Calculated formation energy and volume per atom of crystals of space group Pmmm

I used UPET 0.3.1 with PET-OMat-S to calculate the formation energy and volume per atom of 16 crystals of space group Pmmm. The table collects the results.

\begin{tabular}{lrr}
\hline
crystal & formation energy (eV/atom) & volume per atom (Å³) \\
\hline
Fe3CoNi2 & -0.02 & 11.218 \\
NiCu3 & 0.01 & 11.473 \\
MnFePd2 & -0.08 & 12.870 \\
La2Sn5Pb & -0.56 & 28.422 \\
NiIr2RuSi8 & -0.42 & 14.992 \\
HfCoSi2 & -0.37 & 14.100 \\
Ni2PdPt & -0.04 & 13.253 \\
NiRu3 & 0.13 & 13.114 \\
ZrHf3Si4 & -0.48 & 17.891 \\
MnFe2Ni7Pt2 & -0.16 & 12.029 \\
Ta3As5 & -0.05 & 17.206 \\
MnNi2Pd & -0.06 & 12.587 \\
Co3Ni3Mo2 & 0.02 & 11.679 \\
Cs2SnPbICl5 & -1.54 & 39.539 \\
Sc2ZrAs2Se2 & -1.25 & 22.827 \\
FeNi3 & -0.05 & 10.992 \\
\hline
\end{tabular}

As a rule, the volume per atom falls as the formation energy rises in this table, though not in every case. I note NiRu3 and FeNi3 as one departure from the rule. The formation energy of NiRu3 (0.13 eV/atom) is higher than that of FeNi3 (-0.05 eV/atom), and still its volume per atom, 13.114 Å³, is larger than 10.992 Å³. For the crystals that contain nickel, 9 in all, the volume per atom averages 12.371 Å³, while the others average 21.836 Å³. No crystal here has a volume per atom above that of Cs2SnPbICl5 (39.539 Å³) or below that of FeNi3 (10.992 Å³).